**Calculated band gaps of crystals that contain silicon**

The following table gathers calculated band gaps for 14 crystals that contain silicon. The calculations were performed in ABINIT 10.8.3 at the WC level. The geometries used here are those obtained from an earlier relaxation with r2SCAN. The mean atomic mass is not a result of the calculations but follows directly from the chemical formula.

```
crystal       structure  mean atomic mass (u)  band gap (eV)
SiC                 R3m                 20.05            1.9
MgSiP2O8           Amm2                 20.19            3.6
Si3C               P3m1                 24.07            0.0
SiGeO4             Cmmm                 27.45            3.1
Si3SnO8            C2/m                 27.58            3.4
MgSiSb2O8          Amm2                 35.33            1.1
BeCu2SiSeS3          Cm                 42.42            1.2
Si5Ge3             Amm2                 44.79            0.2
CaCu2SiSeS3          Cm                 46.30            1.4
WSiC2               R3m                 58.99            0.0
Hf3Nb2SiN6        P-3m1                 69.45            0.0
HgSiSbAs     I2_12_12_1                106.34            0.0
Cu2HgSiTe4        I-42m                108.27            0.0
MgIr2Si         Heusler                109.21            0.0
```

A higher mean atomic mass tends to go with a smaller band gap in this table. Compare CaCu2SiSeS3 with Si3C. With 46.30 u against 24.07 u, CaCu2SiSeS3 has a higher mean atomic mass, yet its band gap of 1.4 eV is larger than the 0.0 eV of Si3C. With mean atomic masses of 20.05 u and 20.19 u, SiC and MgSiP2O8 are hardly distinguishable in this respect, yet the band gap is 1.9 eV for the one and 3.6 eV for the other. The 4 crystals that contain oxygen have a mean band gap of 2.8 eV, the remainder one of 0.5 eV.